# Calculated density, formation energy and mean nearest-neighbour distance for crystals that contain hafnium

Here are 15 crystals that contain hafnium with their density, formation energy and mean nearest-neighbour distance. The values were calculated with PBEsol, using VASP 6.6.1. I should add that the mean atomic mass was not calculated in the runs. You get it from the formula alone.

```
crystal         structure  density (g/cm³)  formation energy (eV/atom)  mean atomic mass (u)  mean nearest-neighbour distance (Å)
HfSi2Ge2Sn3O16       Pmm2            6.598                       -2.17                 41.33                                1.864
HfTiNbVO8              Pm            6.211                       -2.96                 41.52                                1.969
HfTi4VN6             P3m1            7.348                       -1.81                 42.08                                2.107
HfTiRu2O8            P2/m            7.044                       -2.15                 46.37                                1.975
ZrHfTa2O8             I-4            9.751                       -2.99                 63.30                                2.008
CaHf4O8              R-3m            7.657                       -3.20                 67.85                                2.129
Hf2Nb3SiCN3          Imm2            9.760                       -0.96                 71.78                                2.226
Hf2ZnHgO6             R-3            9.787                       -2.49                 71.89                                2.041
Hf2TiC3             P-3m1           10.643                       -0.96                 73.48                                2.243
Hf2VC3             I4/mmm           11.012                       -0.72                 73.99                                2.149
Hf4Nb2CN5           P-3m1           12.179                       -1.56                 81.82                                2.210
Hf4Ta3C7             C2/m           13.704                       -0.92                 95.78                                2.245
Hf3Sb2S3            P-62m            8.196                       -0.99                109.40                                2.597
Zr3Hf3AlGe            R-3            9.472                       -0.28                113.59                                2.778
HfMo              WC type           12.360                        0.36                137.22                                2.777
```

The formation energy ranges from -3.20 eV/atom for CaHf4O8 up to 0.36 eV/atom for HfMo. There is a tendency for a larger mean nearest-neighbour distance to go with a higher formation energy. It is a tendency, not a strict rule. The tendency does not hold for CaHf4O8 and HfSi2Ge2Sn3O16. Although CaHf4O8 has a larger mean nearest-neighbour distance (2.129 Å against 1.864 Å), its formation energy (-3.20 eV/atom) is lower than that of HfSi2Ge2Sn3O16 (-2.17 eV/atom). The mean nearest-neighbour distance is almost identical for CaHf4O8 and Hf2VC3, at 2.129 Å and 2.149 Å. Their formation energy is not: -3.20 eV/atom for CaHf4O8 and -0.72 eV/atom for Hf2VC3.